### Values of volume per atom and density calculated for crystals that contain selenium

Calculations with PBE+D3(BJ), carried out in GPAW, provided the volume per atom and density of the 9 crystals that contain selenium given in the table. The mean atomic mass depends only on the chemical formula and is therefore not a result of the calculations.

| crystal | volume per atom (Å³) | mean atomic mass (u) | density (g/cm³) |
|---|---|---|---|
| TiSe (CsCl type) | 15.6 | 63.4 | 6.74 |
| CdSe (wurtzite) | 28.5 | 95.7 | 5.58 |
| SnSe (rock salt) | 26.5 | 98.8 | 6.19 |
| MgSe (zinc blende) | 25.8 | 51.6 | 3.32 |
| ZrSe2 (CdI2 type) | 24.2 | 83.1 | 5.70 |
| HgSe (zinc blende) | 29.5 | 139.8 | 7.87 |
| TaSe2 (CdI2 type) | 21.0 | 113.0 | 8.94 |
| HoSe (rock salt) | 23.9 | 122.0 | 8.48 |
| NiSe (NiAs type) | 15.1 | 68.8 | 7.57 |

The density ranges from 3.32 g/cm³ for MgSe to 8.94 g/cm³ for TaSe2. In general, a higher mean atomic mass is accompanied by a higher density.

This trend is not followed by CdSe and TiSe. For CdSe, the mean atomic mass is 95.7 u and the density is 5.58 g/cm³, while for TiSe they are 63.4 u and 6.74 g/cm³. Thus the mean atomic mass of CdSe is higher, but its density is lower. Since density is the mean atomic mass divided by the volume per atom, the lower density of CdSe relative to TiSe results from the larger volume taken up by its atoms (28.5 Å³ against 15.6 Å³), despite their greater mass.